The table gives band gaps of 15 crystals of space group Cm. These are calculated values, obtained with PBEsol in the unnamed code. Mean atomic mass is included for reference. It is derived from the formula alone.

\begin{tabular}{lrr}
\hline
crystal & band gap (eV) & mean atomic mass (u) \\
\hline
CoPt9Ir6 & 0.0 & 185.50 \\
Bi4Te3 & 0.2 & 174.10 \\
PbSe & 1.6 & 143.09 \\
W3Si2 & 0.0 & 121.54 \\
ZrC & 0.0 & 51.62 \\
Si9Ge7 & 0.1 & 47.57 \\
Sc & 0.0 & 44.96 \\
Ga8N7 & 0.0 & 43.72 \\
Zn8SO7 & 0.5 & 41.69 \\
ScGa7N8 & 2.1 & 40.32 \\
Si13Ge3 & 0.4 & 36.44 \\
NiO2 & 1.0 & 30.23 \\
Al2GaN3 & 3.3 & 27.62 \\
Sc3Al5N8 & 3.1 & 23.86 \\
MgO & 2.9 & 20.15 \\
\hline
\end{tabular}

Grouped by whether they contain nitrogen: mean band gap is 2.1 eV for the 4 that do and 0.6 eV for those that do not. Sorting by mean atomic mass roughly reverses the order by band gap. A higher mean atomic mass mostly means a smaller band gap. An exception: PbSe has a higher mean atomic mass than Ga8N7 (143.09 u, 43.72 u), but a larger band gap (1.6 eV, 0.0 eV).